# Results for crystals of space group P4/mmm that contain phosphorus: density, formation energy and lattice parameter a

This table holds calculated density, formation energy and lattice parameter a for 7 crystals of space group P4/mmm that contain phosphorus. The calculations used PBE and were run in SIESTA. The mean atomic mass needs no calculation. It is fixed by the formula.

\begin{tabular}{lrrrr}
\hline
crystal & density (g/cm³) & formation energy (eV/atom) & a (Å) & mean atomic mass (u) \\
\hline
Ba3MgP2O & 3.758 & -1.347 & 4.5496 & 73.46 \\
La2PN & 5.663 & -1.284 & 4.0545 & 80.70 \\
MgVPCl & 3.246 & -0.546 & 3.7498 & 35.42 \\
MgVPBr & 3.955 & -0.386 & 3.8406 & 46.53 \\
MgVPI & 4.397 & -0.132 & 3.9818 & 58.28 \\
Cu6AsP & 7.995 & 0.018 & 3.7057 & 60.90 \\
Ag6AsP & 8.888 & 0.123 & 4.1305 & 94.14 \\
\hline
\end{tabular}

The formation energy ranges from −1.347 eV/atom for Ba3MgP2O to 0.123 eV/atom for Ag6AsP. Crystals with a higher density mostly have a higher formation energy as well. The tendency does not hold for La2PN and MgVPBr. Here La2PN has the higher density, 5.663 g/cm³ against 3.955 g/cm³, but a lower formation energy, −1.284 eV/atom against −0.386 eV/atom. Consider MgVPCl −0.546 eV/atom, MgVPBr −0.386 eV/atom, MgVPI −0.132 eV/atom. Only one element differs, moving down a group, and the formation energy rises throughout.